The following table gives 9 point defects in crystals that contain oxygen together with their maximum atomic spin moment and maximum gap near the Fermi level, as obtained from AM05 calculations run in SIESTA 5.4.2. The structures themselves come from an earlier relaxation with PBEsol, not from the method used for the properties.

| crystal | crystal structure | defect | max. spin moment of an atom (μB) | max. gap near the Fermi level (eV) |
|---|---|---|---|---|
| BaTiO3 | Amm2 | Ti vacancy, cell of 29 atoms | 0.4 | 2.47 |
| Mg3ZnO4 | R-3m | Zn vacancy, cell of 31 atoms | 0.2 | 3.65 |
| AlCuSi2O6 | C2/c | Ge-doped, cell of 40 atoms | 0.4 | 1.46 |
| MgSc2O4 | spinel | Mg vacancy, cell of 27 atoms | 0.4 | 3.58 |
| HfSnO4 | I4_1md | 12.5% N | 0.8 | 0.57 |
| SrTiO3 | P4/mmm | 5.56% N, +1% biaxial strain in the (001) plane | 0.5 | 1.16 |
| LaYTa2O8 | C2 | Ta vacancy (site 2 of 2), cell of 23 atoms | 0.4 | 2.95 |
| ZnSiO3 | Imm2 | Zn vacancy, cell of 29 atoms | 0.3 | 3.05 |
| CuCrO2 | C2/m | In-doped, cell of 32 atoms | 2.6 | 1.22 |

The maximum atomic spin moment ranges from 0.2 μB for the Zn vacancy in Mg3ZnO4 up to 2.6 μB for In-doped CuCrO2. Crystals with a larger maximum gap near the Fermi level tend to have a smaller maximum atomic spin moment, although the trend is not strict. One exception is worth pointing out: the Mg vacancy in MgSc2O4 has a larger maximum gap near the Fermi level than the Zn vacancy in ZnSiO3 (3.58 eV against 3.05 eV), but its maximum atomic spin moment is larger, 0.4 μB compared with 0.3 μB.